Computed volume per atom, density and density of states near the Fermi level in elemental crystals

In this table you will find 10 elemental crystals. I computed their volume per atom, density and density of states near the Fermi level with optB88-vdW, running SIESTA 5.4.2.

```
crystal        volume per atom (Å³)  density (g/cm³)  DOS within 0.2 eV of the Fermi level (states/eV per atom)
Fe (bcc)                      11.28            8.224                                                        0.9
Zn (R-3m)                     14.31            7.586                                                        0.3
Zn (I-43d)                    15.54            6.987                                                        0.3
Ir (Fd-3m)                    15.78           20.231                                                        1.8
Pt (P6_3/mmc)                 15.87           20.418                                                        1.9
Ti (fcc)                      17.14            4.637                                                        1.7
Ag (fcc)                      17.55           10.209                                                        0.3
Ta (Pm-3n)                    18.57           16.178                                                        1.1
Ta (fcc)                      18.66           16.105                                                        1.2
Mg (fcc)                      22.78            1.772                                                        0.5
```

If we sort the table by volume per atom, Fe comes at one end with 11.28 Å³ and Mg at the other with 22.78 Å³. If there is a connection between density of states near the Fermi level and volume per atom in these crystals, the table does not show it clearly.